**Calculated Fermi velocity and lattice parameter c for crystals of space group R3m that contain nitrogen**

Listed here are 7 crystals of space group R3m that contain nitrogen with their Fermi velocity and lattice parameter c, as calculated with SCAN in VASP.

```
crystal  mean Fermi velocity (×10⁵ m/s)    c (Å)
GaInSbN                             4.4  19.7032
ZrTiCN                              6.8  15.4604
TiN                                 2.8  15.3356
HfTiCN                              6.8  15.3191
TiNbCN                              6.4  15.2133
TiMoCN                              5.5  15.0755
NbCrCN                              5.8  14.5806
```

A near match in lattice parameter c (15.4604 Å for ZrTiCN, 15.3356 Å for TiN) does not bring a match in Fermi velocity, which is 6.8 ×10⁵ m/s and 2.8 ×10⁵ m/s respectively. Between lattice parameter c and Fermi velocity there is no evident link in these data.